For 7 crystals that contain scandium I calculated the volume per atom and band gap with r2SCAN, running the calculations in VASP 6.6.1. The table lists the results.

| crystal | volume per atom (Å³) | band gap (eV) |
|---|---|---|
| YSc3N (Pm-3m) | 20.145 | 0.0 |
| YScN2 (P4/nmm) | 13.172 | 0.5 |
| ScTaGa2Ni2 (Pmc2_1) | 14.812 | 0.0 |
| LaScO3 (P-6m2) | 18.678 | 2.0 |
| ScSbO4 (Cmmm) | 11.909 | 2.3 |
| ScCuSO (Pmm2) | 14.793 | 0.3 |
| ScGeBiTe4 (Cccm) | 31.582 | 0.0 |

As a rule, the volume per atom is smaller where the band gap is larger, though not in every case. Against this tendency, the volume per atom of LaScO3 (18.678 Å³) is larger than that of ScCuSO (14.793 Å³), although LaScO3 has a larger band gap (2.0 eV against 0.3 eV).

I should point out that these calculations say nothing about whether every crystal listed can actually be made. Some are known only on paper.